Results for crystals of space group P2_1/c: Debye temperature and volume per atom

For 8 crystals of space group P2_1/c, the table shows Debye temperature and volume per atom. These are results of rigid-ion Morse calculations run in LAMMPS 22 Jul 2025.

```
crystal    elastic Debye temperature (K)  volume per atom (Å³)
Sc2ZnSiO6                         696.98                  9.90
ZrSnO4                            669.80                 11.37
Ca2SiO4                           412.69                 13.75
Ca2GeO4                           409.03                 14.46
MgSc2GeO6                         682.71                 10.43
Zn2SiSnO6                         611.84                  9.70
BaZrAl2O6                         544.39                 13.27
ZrO2                              664.53                 11.80
```

Of the crystals listed, Sc2ZnSiO6 has the highest Debye temperature (696.98 K). The lowest belongs to Ca2GeO4 (409.03 K). On the whole, the volume per atom is smaller where the Debye temperature is higher. One exception: ZrSnO4 has a higher Debye temperature than Zn2SiSnO6, 669.80 K against 611.84 K, but a larger volume per atom, 11.37 Å³ against 9.70 Å³.